## Crystals that contain iodine and their calculated mean nearest-neighbour distance and density

Using r2SCAN+rVV10 in VASP 6.6.1, we obtain the mean nearest-neighbour distance and density of 13 crystals that contain iodine. The table below lists the results. We take the mean atomic mass directly from the formula rather than from the calculations.

\begin{tabular}{lrrrr}
\hline
crystal & structure & mean atomic mass (u) & mean nearest-neighbour distance (Å) & density (g/cm³) \\
\hline
PbIBr & R3m & 138.00 & 3.104 & 5.921 \\
BiI3 & P-31m & 147.42 & 3.090 & 5.668 \\
GeBi2I2 & R-3m & 148.88 & 3.062 & 7.240 \\
CdGe2I6 & P-3m1 & 113.23 & 3.003 & 5.231 \\
ScAgI4 & P2/m & 110.07 & 2.910 & 5.204 \\
FeI2 & CdI2 type & 103.21 & 2.816 & 5.511 \\
AsI3 & R-3 & 113.91 & 2.698 & 4.994 \\
Ca3H2I4 & I4/mmm & 69.98 & 2.643 & 3.047 \\
GaAuIN & R3m & 101.90 & 2.496 & 8.017 \\
ScAuIN & R3m & 95.71 & 2.491 & 8.353 \\
Ga2IN & P-6m2 & 70.09 & 2.411 & 5.423 \\
Cr2SeI2O & Pmm2 & 75.46 & 2.404 & 5.145 \\
H2C6S2I2O & P-1 & 31.38 & 1.428 & 3.157 \\
\hline
\end{tabular}

PbIBr has the largest mean nearest-neighbour distance in the table, 3.104 Å, and H2C6S2I2O has the smallest, 1.428 Å. Where the mean nearest-neighbour distance is larger, the mean atomic mass is mostly higher too. The tendency does not hold for PbIBr and GeBi2I2. With 3.104 Å against 3.062 Å, PbIBr has the larger mean nearest-neighbour distance, yet its mean atomic mass is lower: 138.00 u against 148.88 u.